# Computed volume per atom, density and density of states near the Fermi level of crystals that contain aluminium

The table gives volume per atom, density and density of states near the Fermi level of 11 crystals that contain aluminium. These are calculated values, obtained with rev-vdW-DF2 in CP2K 2026.2. The calculations do not give the mean atomic mass. The formula fixes it.

```
crystal	volume per atom (Å³)	density (g/cm³)	mean atomic mass (u)	DOS within 0.2 eV of the Fermi level (states/eV per atom)
Al4Sb2AsN (R3m)	23.250	3.932	55.0	0.166
Al5Ni3CuRu (P4mm)	12.592	6.272	47.6	0.329
TaAl (Cmmm)	16.675	10.353	104.0	0.370
AlCuAg (half-Heusler)	17.331	6.336	66.1	0.398
NbAlP2Cl2 (P2/m)	20.005	3.496	42.1	0.440
NbAl6W (P4/mmm)	15.533	5.862	54.8	0.441
NbAl (Cmmm)	16.873	5.899	59.9	0.465
AlCuIr (half-Heusler)	15.355	10.193	94.2	0.480
AlRu (NiAs type)	14.062	7.561	64.0	0.700
AlRu (CsCl type)	13.550	7.846	64.0	0.812
TaAlSe4 (P-6m2)	22.554	6.428	87.3	0.930
```

TaAl has the highest density in the table, at 10.353 g/cm³. NbAlP2Cl2 has the lowest, at 3.496 g/cm³. Crystals with a higher density mostly have a higher mean atomic mass as well. Al5Ni3CuRu and Al4Sb2AsN go against this. Al5Ni3CuRu has the higher density (6.272 g/cm³ against 3.932 g/cm³), yet its mean atomic mass is lower: 47.6 u against 55.0 u. Al4Sb2AsN has the heavier atoms but is still the less dense of the two. Its atoms take up more room: 23.250 Å³ per atom against 12.592 Å³ for Al5Ni3CuRu. Density is mean atomic mass over volume per atom, so this accounts for the difference. AlRu (CsCl type) and TaAlSe4 are another exception. AlRu (CsCl type) has the higher density (7.846 g/cm³ against 6.428 g/cm³), but its mean atomic mass is lower (64.0 u against 87.3 u). Density is mean atomic mass divided by volume per atom. TaAlSe4 has the heavier atoms, but its volume per atom is 22.554 Å³, against 13.550 Å³ for AlRu (CsCl type). That makes TaAlSe4 the less dense one. The 3 crystals that contain niobium have a mean density of 5.086 g/cm³. The others average 7.365 g/cm³.